### Band gaps across crystals of four elements

Below are LDA+U values of band gaps for 11 crystals of four elements, obtained with Quantum ESPRESSO. The calculations use structures previously relaxed with PBE. Unlike the other columns, the mean atomic mass is fixed by the formula alone.

\begin{tabular}{lrrr}
\hline
crystal & structure & mean atomic mass (u) & band gap (eV) \\
\hline
CaZnCd2O4 & Pm & 49.3 & 0.633 \\
CaZnCd2O4 & P1 & 49.3 & 0.708 \\
Cu2H2SO & Pm & 29.5 & 0.493 \\
Sr2TiSnO6 & Fm-3m & 43.8 & 2.856 \\
ZrHfTi2O8 & Cmm2 & 41.1 & 2.415 \\
TiSnPb2O6 & R3m & 67.7 & 2.442 \\
Sr2ScVO6 & I4/m & 36.7 & 1.450 \\
TiSnPb2O6 & I4mm & 67.7 & 2.096 \\
Cd4Pb2TeS5 & P3m1 & 96.0 & 0.693 \\
ZrHfTi2S8 & Cmm2 & 51.8 & 0.150 \\
Mg2ZnCdO4 & R3m & 36.3 & 1.429 \\
\hline
\end{tabular}

Sr2TiSnO6 has the largest band gap (2.856 eV), ZrHfTi2S8 the smallest (0.150 eV). Across the table, the band gap gives little indication of the mean atomic mass. A mean band gap of 2.465 eV holds for the 3 crystals that contain tin, compared with 0.996 eV for the others.

Calculations of this kind cannot confirm that every crystal here can be made. Some exist only on paper.